### Calculated band gap and density for crystals that contain cadmium

Here we have 12 crystals that contain cadmium, and for each one the table lists the band gap and density, which we calculated with PBEsol in Quantum ESPRESSO 7.5.

| crystal | structure | band gap (eV) | density (g/cm³) |
|---|---|---|---|
| Cd3Au | Cu3Au type | 0.00 | 11.57 |
| Zn3Cd3SnSe7 | R3m | 0.52 | 5.42 |
| Al2CdSO3 | R-3m | 1.61 | 4.74 |
| CdPbSe2 | P4/mmm | 0.00 | 7.81 |
| HgCdTe2 | Pmc2_1 | 0.00 | 6.82 |
| ZnCd3Se4O12 | P-1 | 3.24 | 5.84 |
| Cd5HgS6 | Pm | 0.63 | 5.30 |
| CdTe | I-4m2 | 0.00 | 7.48 |
| Cd6Se5S | P3m1 | 0.52 | 5.51 |
| TaCd3 | Cu3Au type | 0.00 | 11.46 |
| Ba2CdS3 | Pnma | 2.12 | 4.91 |
| Y2In3Cd3 | P-6m2 | 0.00 | 6.93 |

If you sort by density, the band gap mostly goes down, so a higher density tends to come with a smaller band gap. Against the trend, ZnCd3Se4O12 has a higher density than Cd5HgS6, 5.84 g/cm³ against 5.30 g/cm³, and a band gap that is larger, 3.24 eV against 0.63 eV.

For the density, the 4 crystals that contain sulfur give a mean of 5.12 g/cm³, and all the others a mean of 7.92 g/cm³. For density, the two ends are Cd3Au at 11.57 g/cm³ and Al2CdSO3 at 4.74 g/cm³.